The following table covers 18 crystals of space group R3. Their Young's modulus and elastic constant C13 are not measured values but results of PET-OMat-S calculations that I carried out with UPET 0.3.1. The mean atomic mass is fixed by the formula of each crystal and is therefore not a calculated result.

| crystal | Young's modulus (GPa) | mean atomic mass (u) | C13 (GPa) |
|---|---|---|---|
| Pt4Bi7Sb | 61.68 | 197 | 60 |
| Ir3RuSn4 | 135.33 | 144 | 139 |
| Hf3Sn3N8 | 100.04 | 72 | 91 |
| FeRuBi2O6 | 89.95 | 67 | 71 |
| Hf2FeAgO6 | 149.12 | 62 | 94 |
| Cd2WGeO6 | 84.96 | 58 | 65 |
| Fe8Si6GeSn | 264.93 | 50 | 105 |
| Ti2RuBiO6 | 134.74 | 50 | 123 |
| NaLiTaNbS6 | 39.93 | 50 | 20 |
| ScIn3O6 | 167.04 | 49 | 103 |
| CdCo2SnO6 | 193.04 | 44 | 100 |
| CrCo3Si4 | 260.91 | 43 | 132 |
| CrFe3Si4 | 309.55 | 41 | 101 |
| TiFe2RuO6 | 172.69 | 36 | 152 |
| TiMn2MoO6 | 112.48 | 35 | 95 |
| Li2TiWO6 | 91.78 | 34 | 20 |
| Sc2AlGaO6 | 224.82 | 28 | 111 |
| VAl3O6 | 290.38 | 23 | 119 |

The table shows a general trend of higher elastic constants C13 in crystals with higher Young's moduli. CrFe3Si4 does not fit this tendency: its Young's modulus is higher than that of Ir3RuSn4 (309.55 GPa against 135.33 GPa), yet its elastic constant C13 is lower (101 GPa against 139 GPa). Crystals that contain ruthenium, of which there are 4, average 121 GPa in elastic constant C13, while the others average 87 GPa.